**Computed net spin moments per atom for a set of crystals that contain ruthenium**

For 10 crystals that contain ruthenium, the table gives the net spin moments per atom as calculated with revPBE. The calculations were run in GPAW. Before these calculations, the structures had been relaxed with a different method, PBEsol. The mean atomic mass in the table is not a result of the calculations. It follows directly from the chemical formula.

```
crystal,structure,mean atomic mass (u),net moment per atom (μB)
AgRu,Cmmm,104.47,0.371
Ca2RuO4,Cmce,35.03,0.191
MnRuAs,P-62m,76.98,1.327
Ru3Si,Fm-3m,82.82,0.415
IrRu,Cmmm,146.64,0.432
Mg2RuO4,Cmce,30.53,0.283
NbRuO4,Cmmm,43.00,0.063
Co2NiCu2Ru3,C222,75.86,0.372
SrRuO3,cubic perovskite,47.34,0.292
NiIrRuGe,P4mm,106.15,0.371
```

Looking at the net spin moment per atom column, MnRuAs comes out on top with 1.327 μB and NbRuO4 at the bottom with 0.063 μB. In this table, a higher mean atomic mass mostly goes along with a larger net spin moment per atom. MnRuAs and NiIrRuGe are one counterexample. The mean atomic mass of NiIrRuGe (106.15 u) is higher than that of MnRuAs (76.98 u), but the net spin moment per atom of NiIrRuGe (0.371 μB) is smaller than that of MnRuAs (1.327 μB). Among the crystals, 4 contain oxygen. Their mean net spin moment per atom is 0.207 μB, compared with 0.548 μB for the remaining ones.